Here we collect the density, volume per atom and formation energy of 8 crystals of space group P-3m1 that contain carbon. The values come from calculations with PBE, run in GPAW. The column for mean atomic mass does not come from the calculations. It is taken from the formula.

\begin{tabular}{lrrrr}
\hline
crystal & mean atomic mass (u) & density (g/cm³) & volume per atom (Å³) & formation energy (eV/atom) \\
\hline
Hf8Al2C3N3 & 97.5 & 11.359 & 14.3 & -1.1379 \\
Ta2Nb4C3 & 85.5 & 10.087 & 14.1 & -0.5959 \\
ZrHf2C2N & 81.0 & 10.762 & 12.5 & -1.2654 \\
Zr2Nb4C3 & 65.6 & 7.243 & 15.0 & -0.5785 \\
Nb4AlGaC2 & 61.5 & 7.015 & 14.6 & -0.6041 \\
HfAl4C4 & 37.2 & 5.192 & 11.9 & -0.3206 \\
ZrAl4C4 & 27.5 & 3.810 & 12.0 & -0.3158 \\
TiAl4C4 & 22.6 & 3.321 & 11.3 & -0.2509 \\
\hline
\end{tabular}

In this table, the density of Hf8Al2C3N3 is the highest, at 11.359 g/cm³. That of TiAl4C4 is the lowest, at 3.321 g/cm³. The density tends to follow the mean atomic mass. When the mean atomic mass is higher, the density is mostly higher. Ta2Nb4C3 and ZrHf2C2N break the pattern. The mean atomic mass is 85.5 u for Ta2Nb4C3 and 81.0 u for ZrHf2C2N. The density is 10.087 g/cm³ for Ta2Nb4C3 and 10.762 g/cm³ for ZrHf2C2N, so that of Ta2Nb4C3 is lower. Ta2Nb4C3 has heavier atoms, yet it is less dense than ZrHf2C2N. Its atoms take up more room, at 14.1 Å³ against 12.5 Å³. That accounts for the difference. We can split the table in two. The 5 crystals that contain aluminium average 6.139 g/cm³ in density. The others average 9.364 g/cm³.